## A table of crystals of two elements with their density, mean nearest-neighbour distance and formation energy

The table below lists the density, mean nearest-neighbour distance and formation energy of 7 crystals of two elements, all calculated with PET-OMAD-S in UPET 0.3.1.

| crystal | structure | density (g/cm³) | mean nearest-neighbour distance (Å) | formation energy (eV/atom) |
|---|---|---|---|---|
| Y2C | R-3m | 4.72 | 2.453 | −0.33 |
| Si3Ge | Pmn2_1 | 3.16 | 2.360 | 0.01 |
| Si3Sn | R3 | 3.65 | 2.411 | 0.09 |
| TaIr5 | C2/m | 21.78 | 2.712 | −0.36 |
| Si3Sn | I-42d | 4.67 | 2.549 | 0.25 |
| ScPd3 | Cu3Au type | 9.84 | 2.790 | −0.86 |
| WMo3 | Fm-3m | 12.69 | 2.716 | 0.00 |

The mean nearest-neighbour distance is largest for ScPd3, at 2.790 Å, and smallest for Si3Ge, at 2.360 Å. There is a tendency for the mean nearest-neighbour distance and the density to rise together: crystals with a larger mean nearest-neighbour distance usually have a higher density. ScPd3 and TaIr5 go against the tendency. Although the mean nearest-neighbour distance of ScPd3 is larger (2.790 Å versus 2.712 Å), its density is lower than that of TaIr5 (9.84 g/cm³ versus 21.78 g/cm³).